# Computed mean nearest-neighbour distance, work function and maximum atomic spin moment for films with (001) faces

Below are 11 films with (001) faces. For each one the table gives the mean nearest-neighbour distance, work function and maximum atomic spin moment, as calculated with r2SCAN in the unnamed plane-wave code.

```
crystal,crystal structure,film,mean nearest-neighbour distance (Å),work function (eV),max. spin moment of an atom (μB)
Sr2CrO4(001),I4/mmm,18.8 Å,2.095,2.97,1.66
Ti2CrN3(001),Immm,8.8 Å,2.035,3.19,2.18
Y4CrNi3(001),–,"11 Å, Cr at the surface",2.692,3.22,3.79
Al3Fe4(001),I4/mmm,9.8 Å,2.506,3.80,2.61
ZrTiCu(001),–,"11 Å, Ti at the surface",2.700,4.01,1.11
ZrTiAg(001),–,"12 Å, Ti at the surface",2.898,4.04,1.42
Fe2Ag3(001),–,"10 Å, Fe at the surface",2.777,4.32,3.31
FeCo4Ni4(001),I4/mmm,6.9 Å,2.429,4.64,3.27
FeNi(001),Pmma,4.3 Å,2.404,4.68,3.15
Ni(001),fcc,15.8 Å,2.437,4.95,0.86
Fe(001),fcc,3.4 Å,2.412,4.98,2.95
```

Knowing the work function of a crystal in this set tells you little about its maximum atomic spin moment. Of all entries, Y4CrNi3(001) has the largest maximum atomic spin moment at 3.79 μB, and Ni(001) has the smallest maximum atomic spin moment at 0.86 μB.